For 9 crystals that contain silver we list here the density, density of states near the Fermi level, volume per atom and elastic constant C11, which were obtained from calculations with PBE, carried out in CP2K.

```
crystal,structure,density (g/cm³),DOS within 0.2 eV of the Fermi level (states/eV per atom),volume per atom (Å³),C11 (GPa)
LiAlAg2,Heusler,6.48,0.3,15.984,95.26
MgAg,CsCl type,5.82,0.3,18.840,77.53
GaAgSi,half-Heusler,5.95,0.3,19.127,82.81
Ag3Sn,Cu3Au type,9.28,0.3,19.785,95.06
AgPb,CsCl type,10.49,0.4,24.928,56.02
Ag2Pb,antifluorite,9.05,0.4,25.854,42.18
TiAlCoAg,P4mm,6.86,0.9,14.614,174.38
TiAg3,Cu3Au type,8.54,1.3,18.055,102.17
TaAg3,Cu3Au type,11.61,1.8,18.048,122.36
```

A tendency can be seen between the two properties, in that a larger volume per atom usually comes with a lower elastic constant C11. A departure from this tendency is seen for Ag3Sn and MgAg. Of the two, Ag3Sn has the larger volume per atom, 19.785 Å³ compared with 18.840 Å³, whereas its elastic constant C11, 95.06 GPa, is higher than the 77.53 GPa of MgAg. The highest elastic constant C11 in the table belongs to TiAlCoAg and the lowest to Ag2Pb, the two values being 174.38 GPa and 42.18 GPa.